**Density, band gap and Fermi velocity computed for crystals that contain chlorine**

What follows is a table of density, band gap and Fermi velocity for 6 crystals that contain chlorine, computed with PBE in GPAW. Only the mean atomic mass is not a calculated value here. It is taken from the formula of each crystal.

```
crystal           density (g/cm³)  band gap (eV)  mean Fermi velocity (×10⁵ m/s)  mean atomic mass (u)
VClF2 (P4/mmm)                2.9          0.000                            1.66                  31.1
MgCuPCl (P4/mmm)              3.6          0.000                            3.72                  38.6
Cd2SbCl (P3m1)                4.7          0.000                            4.21                  95.5
Cd2BiCl (P-6m2)               5.9          0.000                            4.78                 117.3
Hg2AsCl (R3m)                 6.6          0.000                            2.95                 127.9
HfHClO (Pmm2)                 6.6          0.000                            2.56                  57.7
```

There is a tendency for a higher density to go with a higher mean atomic mass. It is a tendency, not a strict rule. The tendency does not hold for HfHClO and Cd2BiCl. Although HfHClO has a higher density (6.6 g/cm³ against 5.9 g/cm³), its mean atomic mass (57.7 u) is lower than that of Cd2BiCl (117.3 u). Although the atoms of Cd2BiCl are heavier than those of HfHClO, Cd2BiCl is less dense. Each atom takes up more room, 33.3 Å³ against 14.5 Å³, and because density is mean atomic mass divided by volume per atom, that difference outweighs the larger mass.